**Films with (010) faces compared by ionisation energy, electron affinity and band gap**

GPAW calculations at the PBE+D3(BJ) level gave the ionisation energy, electron affinity and band gap of 10 films with (010) faces shown in the table. The calculations used crystal structures relaxed with PBE.

| crystal | crystal structure | film | ionisation energy (eV) | electron affinity (eV) | band gap (eV) |
|---|---|---|---|---|---|
| Al2O3(010) | Pnnm | 14.6 Å | 7.39 | 4.165 | 3.2 |
| Ge2N2O(010) | Cmc2_1 | 8.8 Å | 6.43 | 4.709 | 1.7 |
| Ga3SbAsP(010) | Cm | 8.2 Å | 4.94 | 3.909 | 1.0 |
| B2AsN(010) | C2/m | 6.6 Å | 4.82 | 4.520 | 0.3 |
| Al2GaP3(010) | Cc | 5.8 Å | 5.59 | 5.129 | 0.5 |
| Al2Ga2InAs2P3(010) | Cm | 8.0 Å | 5.24 | 3.921 | 1.3 |
| Sb4Te3Se3(010) | C2/m | 4.2 Å | 4.86 | 3.364 | 1.5 |
| ZnBe3O4(010) | Amm2 | 17.0 Å | 6.54 | 4.048 | 2.5 |
| SiGeN2O(010) | Cc | 5.7 Å | 6.16 | 4.079 | 2.1 |
| SnSiO4(010) | Cmmm | 6.5 Å | 7.38 | 5.855 | 1.5 |

- For most crystals in the table, a higher ionisation energy corresponds to a larger band gap.
- The trend is broken by Al2GaP3(010) and Sb4Te3Se3(010). With 5.59 eV, Al2GaP3(010) has a higher ionisation energy than Sb4Te3Se3(010) with 4.86 eV, but the band gap of Al2GaP3(010) (0.5 eV) is smaller than that of Sb4Te3Se3(010) (1.5 eV).
- The band gap is largest for Al2O3(010) (3.2 eV) and smallest for B2AsN(010) (0.3 eV).
- The mean band gap is 2.2 eV for the 5 crystals that contain oxygen and 0.9 eV for all other crystals in the table.